**Crystals of three elements and their bulk modulus, Poisson's ratio and volume per atom**

Below you will find 20 crystals of three elements. Their bulk modulus, Poisson's ratio and volume per atom were computed with PET-OMat-S in UPET 0.3.1.

| crystal | structure | bulk modulus (GPa) | Poisson's ratio | volume per atom (Å³) |
|---|---|---|---|---|
| Au2SiS3 | Cc | 16 | 0.1889 | 27.5 |
| Li4BrCl3 | R-3m | 29 | 0.2369 | 18.0 |
| InAgSe2 | Amm2 | 41 | 0.3740 | 29.3 |
| ZnCd3Se4 | P-43m | 46 | 0.3284 | 28.2 |
| ScInS2 | P6_3/mmc | 48 | 0.2700 | 22.8 |
| MgAs2O6 | C2/m | 55 | 0.2473 | 13.1 |
| Ga2AsP | P-4m2 | 66 | 0.2337 | 22.3 |
| NaNi4Sb12 | Im-3 | 75 | 0.3254 | 23.5 |
| Ni2AuSn | P4/mmm | 145 | 0.3671 | 14.8 |
| NiPtGe | Pmn2_1 | 152 | 0.4213 | 14.4 |
| TiNbSi2 | Immm | 152 | 0.3029 | 15.4 |
| MnCoNi2 | F-43m | 162 | 0.3689 | 11.4 |
| ZrHfC | Pmn2_1 | 164 | 0.2609 | 16.8 |
| TiSiC2 | P-4m2 | 173 | 0.3692 | 12.0 |
| Al3Cu3Ru4 | Cm | 173 | 0.3476 | 13.3 |
| Co5PtSi3 | Amm2 | 186 | 0.3377 | 12.0 |
| Ga6InN7 | R-3m | 190 | 0.2402 | 10.2 |
| TaW2Mo2 | C2/m | 257 | 0.3170 | 16.4 |
| ZrVN2 | Pmm2 | 261 | 0.2434 | 10.5 |
| Ta2VC3 | P-3m1 | 298 | 0.2390 | 10.5 |

Sorting by bulk modulus does not bring any clear order into Poisson's ratio for this set. MnCoNi2 and ZrHfC have nearly the same bulk modulus (162 GPa and 164 GPa), but their Poisson's ratio differs clearly: 0.3689 against 0.2609. Crystals that contain nickel (4 of them) have a mean Poisson's ratio of 0.3707, whereas the other crystals average 0.2836. The highest Poisson's ratio in the table belongs to NiPtGe (0.4213). The lowest Poisson's ratio belongs to Au2SiS3 (0.1889).